Crystals that contain tantalum: density and volume per atom

The following table holds calculated values. It gives the density and volume per atom for 9 crystals that contain tantalum. The calculations used r2SCAN in VASP. The formula of each crystal gives its mean atomic mass. No calculation is involved in that value.

```
crystal  structure  density (g/cm³)  mean atomic mass (u)  volume per atom (Å³)
TaAs        P6/mmm             10.6                127.94                  20.0
TaSb     CsCl type             12.8                151.35                  19.7
TaSn        P4/mmm             12.7                149.83                  19.6
TaAs        I4_1md             12.2                127.94                  17.4
Ta3N        I4/mmm             15.1                139.21                  15.3
Ta2N     CdI2 type             15.5                125.30                  13.4
TaN       wurtzite             12.5                 97.48                  13.0
Ta2H          C2/m             15.8                120.97                  12.7
TaO4F          I-4              7.2                 43.99                  10.2
```

Crystals with a higher mean atomic mass mostly have a larger volume per atom as well. Compare TaSn with TaAs (P6/mmm). The mean atomic mass is higher for TaSn (149.83 u against 127.94 u). The volume per atom is smaller for TaSn (19.6 Å³ against 20.0 Å³). This runs against the tendency. TaAs (P6/mmm) has the largest volume per atom in the table, at 20.0 Å³. TaO4F has the smallest, at 10.2 Å³.